Calculated lattice parameter c, mean nearest-neighbour distance and maximum zone-centre phonon frequency without LO shift of crystals of the CdI2 type

The table lists the lattice parameter c, mean nearest-neighbour distance and maximum zone-centre phonon frequency without LO shift of 7 crystals of the CdI2 type, calculated with WC in SIESTA 5.4.2.

```
crystal	c (Å)	mean nearest-neighbour distance (Å)	max. phonon at Γ, no LO shift (cm⁻¹)
Al2In	7.4673	2.9137	255.36
NaGe2	5.0249	2.7087	240.65
CaSi2	4.8249	2.5992	433.13
SrSi2	5.0476	2.6643	414.02
BaSi2	5.2285	2.7166	405.91
MgSi2	4.8930	2.5386	442.51
LiSi2	4.3609	2.5065	483.46
```

- Maximum zone-centre phonon frequency without LO shift: maximum 483.46 cm⁻¹ (LiSi2), minimum 240.65 cm⁻¹ (NaGe2).
- Mean nearest-neighbour distance and maximum zone-centre phonon frequency without LO shift mostly run opposite: a larger mean nearest-neighbour distance usually means a lower maximum zone-centre phonon frequency without LO shift.
- An exception: the mean nearest-neighbour distance of Al2In is larger than that of NaGe2 (2.9137 Å against 2.7087 Å), but its maximum zone-centre phonon frequency without LO shift is higher (255.36 cm⁻¹ against 240.65 cm⁻¹).
- The maximum zone-centre phonon frequency without LO shift falls step by step along MgSi2 442.51 cm⁻¹, CaSi2 433.13 cm⁻¹, SrSi2 414.02 cm⁻¹, BaSi2 405.91 cm⁻¹, where one element is replaced by the next in its group.
- Though NaGe2 and BaSi2 differ little in mean nearest-neighbour distance (2.7087 Å against 2.7166 Å), their maximum zone-centre phonon frequencies without LO shift differ clearly (240.65 cm⁻¹ against 405.91 cm⁻¹).